### Mean nearest-neighbour distance and density of states near the Fermi level in crystals of space group Immm

For 8 crystals of space group Immm, we calculated the mean nearest-neighbour distance and density of states near the Fermi level with PBE, using GPAW. The results are collected in the table that follows.

| crystal | mean nearest-neighbour distance (Å) | DOS within 0.2 eV of the Fermi level (states/eV per atom) |
|---|---|---|
| FeCo4 | 2.488 | 0.98 |
| Pt2Mo | 2.745 | 0.65 |
| CrGa4 | 2.516 | 0.55 |
| TiTaSi2 | 2.582 | 0.48 |
| Ta2NbV2C5 | 2.169 | 0.46 |
| TaNb2CN2 | 2.194 | 0.44 |
| TiTa2C3 | 2.205 | 0.31 |
| Zn3Ga | 2.608 | 0.29 |

The density of states near the Fermi level does not appear to follow the mean nearest-neighbour distance in any clear way for this set of crystals. No crystal here exceeds Pt2Mo in mean nearest-neighbour distance, which reaches 2.745 Å, and none falls below Ta2NbV2C5, at 2.169 Å.